Calculated mean nearest-neighbour distance and surface energy of films that contain zinc

The table below lists the mean nearest-neighbour distance and surface energy of 14 films that contain zinc, all of which were calculated with PET-MAD-S 1.6 in UPET.

| crystal | crystal structure | film | mean nearest-neighbour distance (Å) | surface energy (J/m²) |
|---|---|---|---|---|
| ZnBeO2(110) | I-42d | 6.0 Å | 1.6577 | 1.28 |
| ZnAg3(111) | Cu3Au type | 4.6 Å | 2.7955 | 0.84 |
| ZnSe(10-10) | wurtzite | 10.3 Å | 2.3977 | 0.39 |
| Zn2Al3(010) | Immm | 7.1 Å | 2.7376 | 1.03 |
| ZnHgF4(100) | Cmmm | 7.0 Å | 2.0913 | 0.37 |
| MgZn(001) | C2/m | 4.6 Å | 2.7097 | 0.91 |
| ZnCd2SeS2(010) | Imm2 | 18.2 Å | 2.4113 | 0.47 |
| ZnBeSe2(110) | I-42d | 5.8 Å | 2.2273 | 0.52 |
| Zn2SeS(11-20) | R3m | 4.0 Å | 2.2829 | 0.39 |
| ZnGa8Pt(010) | C222 | 5.8 Å | 2.5764 | 0.78 |
| ZnP2(010) | Pna2_1 | 7.6 Å | 2.2380 | 1.21 |
| MgZnTe2(11-20) | P3m1 | 6.7 Å | 2.6396 | 0.34 |
| ZnCuSn(110) | Fmmm | 4.5 Å | 2.4875 | 0.72 |
| ZnO(10-10) | wurtzite | 5.7 Å | 1.8709 | 1.03 |

The calculated surface energy reaches its largest value for ZnBeO2(110), namely 1.28 J/m², and its smallest for MgZnTe2(11-20), namely 0.34 J/m². The values of surface energy give no useful indication of the mean nearest-neighbour distance within this set of crystals. For the 4 crystals that contain selenium, the mean surface energy is 0.44 J/m², and for all other crystals in the table it is 0.85 J/m².